### Data brief: distance to the site's neighbours and change in volume per atom of point defects in crystals that contain aluminium

The table lists distance to the site's neighbours and change in volume per atom for 13 point defects in crystals that contain aluminium. All values were calculated with HSE06 in the unnamed plane-wave code.

\begin{tabular}{lrrrr}
\hline
crystal & crystal structure & defect & mean distance to neighbours (Å) & change in volume (\%) \\
\hline
Al2O3 & R-3c & Nb-doped, cell of 70 atoms & 2.090 & 2.031 \\
AlCo2Si2 & P-3m1 & Sn-doped, cell of 45 atoms & 2.431 & 1.523 \\
Al4Ni3Rh & P4/mmm & Mn-doped, cell of 32 atoms & 2.451 & -0.033 \\
AlNi & CsCl type & Sc-doped, cell of 32 atoms & 2.689 & 4.059 \\
AlPt3 & P4/mbm & 12.5\% Zn & 2.698 & 0.084 \\
AlRu & CsCl type & As-doped, cell of 32 atoms & 2.745 & 1.012 \\
TaAl3 & I4/mmm & V-doped, cell of 36 atoms & 2.781 & -0.808 \\
Al5Mo & R-3c & As-doped, cell of 48 atoms & 2.801 & 0.322 \\
Ti4AlRu5 & P4/mmm & 12.5\% Hf & 2.853 & 1.913 \\
MnAl12 & Im-3 & In-doped, cell of 26 atoms & 2.856 & 1.939 \\
Ba3Al3Ga2 & P6\_3/mmc & In-doped, cell of 32 atoms & 2.859 & 1.217 \\
TiAl3 & I4/mmm & 4.17\% In & 2.872 & 1.503 \\
Al2Cu & I4/mcm & 6.25\% Li & 2.944 & -0.085 \\
\hline
\end{tabular}

In this set, the distance to the site's neighbours does not follow the change in volume per atom in any clear way. At the top of the distance to the site's neighbours range is Al2Cu with 6.25% Li, with 2.944 Å. At the bottom is Nb-doped Al2O3, with 2.090 Å.